This table records the volume per atom and elastic constant C12 calculated for 6 crystals with the cubic perovskite structure. VASP was used with PBE+U throughout.

| crystal | volume per atom (Å³) | C12 (GPa) |
|---|---|---|
| TiSnO3 | 12.477 | 113.51 |
| HfSnO3 | 14.165 | 88.69 |
| ZrSnO3 | 14.530 | 87.45 |
| CsMgF3 | 15.325 | 47.25 |
| CsMnF3 | 17.015 | 41.06 |
| CsCaF3 | 19.257 | 24.57 |

Of the crystals in the table, TiSnO3 had the highest elastic constant C12, at 113.51 GPa, and CsCaF3 the lowest, at 24.57 GPa. Ranking the crystals by volume per atom gave precisely the opposite sequence to ranking them by elastic constant C12.